**Crystals of space group P4/mmm and their calculated effective hole masses**

Listed below are the effective hole masses of 8 crystals of space group P4/mmm. The values were calculated with CP2K at the PBE level. All calculations were carried out on structures previously relaxed with PBEsol. The mean atomic mass is not a calculated result but follows directly from the chemical formula.

```
crystal     hole mass (mₑ)  mean atomic mass (u)
ScTaGe2O6            1.726                 46.72
CsRbPb2Br6           0.153                111.22
CsRbPb2Cl6           0.176                 84.55
CsRbPb2I6            0.111                139.42
La2MgTiO6            0.974                 44.60
HfAl2PbO6            0.449                 53.56
Ba3ZrSn2O9           1.282                 58.98
CaZr2PbO6            0.508                 52.57
```

In most cases, the mean atomic mass is lower where the effective hole mass is larger. This tendency is not followed by Ba3ZrSn2O9 and CaZr2PbO6. Although the effective hole mass of Ba3ZrSn2O9 is larger (1.282 mₑ against 0.508 mₑ), its mean atomic mass of 58.98 u is higher than the 52.57 u of CaZr2PbO6. The upper end of the effective hole mass range is occupied by ScTaGe2O6 (1.726 mₑ) and the lower end by CsRbPb2I6 (0.111 mₑ).